### Films with (11-20) faces: electron affinity and ionisation energy

We look at 10 films with (11-20) faces. Their electron affinity and ionisation energy were calculated with PBE. The code was SIESTA. The crystal structures were relaxed beforehand with r2SCAN.

```
crystal          crystal structure             film  electron affinity (eV)  ionisation energy (eV)
Si3Sn(11-20)                  P3m1  6.0 Å, H-capped                    3.00                    5.06
ScAlO3(11-20)                  R3c            5.1 Å                    2.71                    6.29
Na2PtC2(11-20)               P-3m1            4.5 Å                    1.66                    2.56
KYS2(11-20)                   R-3m           10.1 Å                    2.12                    4.07
NaCrS2(11-20)                 R-3m            7.1 Å                    3.79                    3.93
InP(11-20)                wurtzite            8.4 Å                    3.65                    5.31
K2PtC2(11-20)                P-3m1           10.4 Å                    1.12                    1.87
Rb2PdC2(11-20)               P-3m1            8.0 Å                    1.30                    2.35
GaInBiAs(11-20)                R3m            6.6 Å                    4.13                    4.36
Ba2PCl(11-20)                 R-3m            4.6 Å                    0.51                    2.47
```

Crystals with a higher ionisation energy mostly have a larger electron affinity as well. Compare ScAlO3(11-20) with NaCrS2(11-20). ScAlO3(11-20) has the higher ionisation energy: 6.29 eV against 3.93 eV. Its electron affinity is smaller, though: 2.71 eV against 3.79 eV.

3 crystals here contain carbon. Their mean ionisation energy is 2.26 eV. For the others, it is 4.50 eV. The ionisation energy ranges from 1.87 eV for K2PtC2(11-20) to 6.29 eV for ScAlO3(11-20).